**Computed change in volume per atom, distance to the site's neighbours, maximum gap near the Fermi level and substitution energy for arsenic-doped crystals**

Calculated values of the change in volume per atom, distance to the site's neighbours, maximum gap near the Fermi level and substitution energy are reported for 11 arsenic-doped crystals. The unnamed code was used throughout, with r2SCAN+D3(BJ) as the method.

<table>
<tr><th>crystal</th><th>crystal structure</th><th>defect</th><th>change in volume (%)</th><th>mean distance to neighbours (Å)</th><th>max. gap near the Fermi level (eV)</th><th>substitution energy (eV)</th></tr>
<tr><td>Bi2S2O</td><td>Cmme</td><td>As-doped, cell of 30 atoms</td><td>0.5</td><td>2.8571</td><td>0.52</td><td>1.83</td></tr>
<tr><td>Se</td><td>P3_121</td><td>As-doped, cell of 27 atoms</td><td>-3.2</td><td>2.4209</td><td>0.53</td><td>0.52</td></tr>
<tr><td>W3MoS8</td><td>Pmm2</td><td>As-doped, cell of 24 atoms</td><td>-0.1</td><td>2.5198</td><td>0.74</td><td>2.19</td></tr>
<tr><td>SnSeS</td><td>P3m1</td><td>As-doped, cell of 27 atoms</td><td>-1.8</td><td>2.6939</td><td>0.72</td><td>1.94</td></tr>
<tr><td>Bi3SbTe5Se</td><td>R3m</td><td>As-doped, cell of 40 atoms</td><td>-1.4</td><td>2.8539</td><td>0.54</td><td>1.25</td></tr>
<tr><td>Bi2Te3</td><td>R-3m</td><td>As-doped, cell of 35 atoms</td><td>-2.1</td><td>2.8171</td><td>0.64</td><td>1.17</td></tr>
<tr><td>Sb2Te2Se</td><td>R-3m</td><td>As-doped, cell of 65 atoms</td><td>-0.7</td><td>2.9219</td><td>0.22</td><td>1.04</td></tr>
<tr><td>BiSb3Te6</td><td>P1</td><td>As-doped, cell of 30 atoms</td><td>-2.3</td><td>3.0154</td><td>0.42</td><td>0.89</td></tr>
<tr><td>Ga3Se2S</td><td>P3m1</td><td>As-doped, cell of 36 atoms</td><td>-0.8</td><td>2.3767</td><td>0.84</td><td>1.75</td></tr>
<tr><td>WS2</td><td>R3m</td><td>As-doped, cell of 36 atoms</td><td>-0.4</td><td>2.5328</td><td>1.01</td><td>2.12</td></tr>
<tr><td>ZnS</td><td>R3m</td><td>As-doped, cell of 30 atoms</td><td>0.9</td><td>2.3811</td><td>2.33</td><td>2.92</td></tr>
</table>

Among the crystals considered, As-doped ZnS has the largest maximum gap near the Fermi level, at 2.33 eV, while the smallest maximum gap near the Fermi level, 0.22 eV, is obtained for As-doped Sb2Te2Se. A tendency for the distance to the site's neighbours to be smaller in crystals whose maximum gap near the Fermi level is larger can be seen in the table. This tendency does not hold for As-doped SnSeS and As-doped Se. Although As-doped SnSeS has the larger maximum gap near the Fermi level of the two (0.72 eV against 0.53 eV), its distance to the site's neighbours, 2.6939 Å, is larger than that of As-doped Se, 2.4209 Å. When the crystals are grouped, the 6 that contain sulfur show a mean maximum gap near the Fermi level of 1.03 eV, while the remainder show 0.47 eV.

Only neutral defects are treated here. Their energies are referenced to the pure elements, with which atoms are exchanged.